Using the unnamed code at the rVV10 level, we obtain the mean nearest-neighbour distance and band gap of 8 sheets that contain gallium, listed in the table.

\begin{tabular}{lrrr}
\hline
crystal & form & mean nearest-neighbour distance (Å) & band gap (eV) \\
\hline
GaNiS2Br2 & 2 layers & 2.40 & 0.000 \\
GaInSbN & single layer & 2.22 & 0.000 \\
Al3GaSbN3 & 2 layers & 2.04 & 0.000 \\
GaAsP2Se6 & 4 layers & 2.39 & 0.544 \\
Ga2Bi2As3Br3 & single layer & 2.59 & 0.763 \\
GaInS2 & 2 layers & 2.47 & 1.115 \\
Ga4Se3S & 2 layers & 2.46 & 1.184 \\
Al2GaTe3 & single layer & 2.61 & 1.551 \\
\hline
\end{tabular}

In most cases a larger mean nearest-neighbour distance comes with a larger band gap. Ga2Bi2As3Br3 departs from this tendency. Its mean nearest-neighbour distance is larger than that of Ga4Se3S (2.59 Å against 2.46 Å), but its band gap is smaller (0.763 eV against 1.184 eV). Ga2Bi2As3Br3 and Al2GaTe3 have nearly the same mean nearest-neighbour distance (2.59 Å and 2.61 Å), but clearly different values of the band gap (0.763 eV and 1.551 eV). The mean nearest-neighbour distance is largest for Al2GaTe3, at 2.61 Å, and smallest for Al3GaSbN3, at 2.04 Å.